The table below gives band gap and formation energy for 10 crystals of space group I-4, calculated with PBE using SIESTA. The column with the mean atomic mass was not calculated. It is simply worked out from the chemical formula.

\begin{tabular}{lrrr}
\hline
crystal & mean atomic mass (u) & band gap (eV) & formation energy (eV/atom) \\
\hline
ZrHfSi2O8 & 38 & 4.2 & -3.046 \\
LiMnAsO4 & 29 & 1.5 & -1.464 \\
MgZnGaCuS4 & 44 & 1.4 & -0.861 \\
ZnIn2Se4 & 87 & 1.0 & -0.618 \\
AlGaAu2S4 & 77 & 0.5 & -0.471 \\
MgSi2GeN4 & 26 & 0.0 & -0.737 \\
MgSi2GeP4 & 35 & 0.0 & -0.155 \\
AlGaHg2S4 & 78 & 0.0 & -0.464 \\
ZnSi2GeP4 & 40 & 0.0 & -0.060 \\
MgSi2GeAs4 & 57 & 0.0 & -0.057 \\
\hline
\end{tabular}

The band gap and the formation energy mostly move in opposite directions: a larger band gap usually comes with a lower formation energy. AlGaAu2S4 and MgSi2GeN4 go against this tendency. AlGaAu2S4 has the larger band gap of the two (0.5 eV against 0.0 eV), yet its formation energy (-0.471 eV/atom) is higher than that of MgSi2GeN4 (-0.737 eV/atom). On average, the band gap is 0.0 eV for the 4 crystals that contain germanium, and 1.4 eV for the rest. Calculations of this kind do not tell us whether all of these crystals can actually be made. Some of them exist only on paper.